# Table of elastic constant C33, elastic constant C13, volume per atom and formation energy for crystals that contain selenium

We calculate the elastic constant C33, elastic constant C13, volume per atom and formation energy of 10 crystals that contain selenium with PBE, using VASP 6.6.1, and collect the results in the table below.

<table>
<tr><th>crystal</th><th>structure</th><th>C33 (GPa)</th><th>C13 (GPa)</th><th>volume per atom (Å³)</th><th>formation energy (eV/atom)</th></tr>
<tr><td>CsAu3Se2</td><td>P-3m1</td><td>7.4</td><td>5</td><td>34.625</td><td>-0.498</td></tr>
<tr><td>Cd2TeSe</td><td>P-4m2</td><td>50.5</td><td>34</td><td>32.936</td><td>-0.527</td></tr>
<tr><td>Sc3CuSe2S3</td><td>P-62m</td><td>55.3</td><td>28</td><td>29.722</td><td>-1.197</td></tr>
<tr><td>MgCdSe2</td><td>R3m</td><td>74.0</td><td>30</td><td>28.347</td><td>-0.934</td></tr>
<tr><td>Sn4PbSe5</td><td>I4/mmm</td><td>121.1</td><td>12</td><td>28.240</td><td>-0.460</td></tr>
<tr><td>SnPbSeS</td><td>R3m</td><td>45.0</td><td>25</td><td>27.574</td><td>-0.481</td></tr>
<tr><td>CaMgTeSe</td><td>R3m</td><td>83.7</td><td>29</td><td>26.545</td><td>-1.393</td></tr>
<tr><td>MgZnSe2</td><td>P4/mmm</td><td>111.4</td><td>42</td><td>20.149</td><td>-0.809</td></tr>
<tr><td>BeSe</td><td>wurtzite</td><td>172.9</td><td>28</td><td>17.403</td><td>-0.789</td></tr>
<tr><td>Mg3SeO2</td><td>P-3m1</td><td>198.8</td><td>52</td><td>13.054</td><td>-1.916</td></tr>
</table>

As the formation energy rises, the elastic constant C13 tends to fall. Cd2TeSe does not fit this tendency: its formation energy is higher than that of Sc3CuSe2S3 (-0.527 eV/atom against -1.197 eV/atom), yet its elastic constant C13 is higher, 34 GPa against 28 GPa.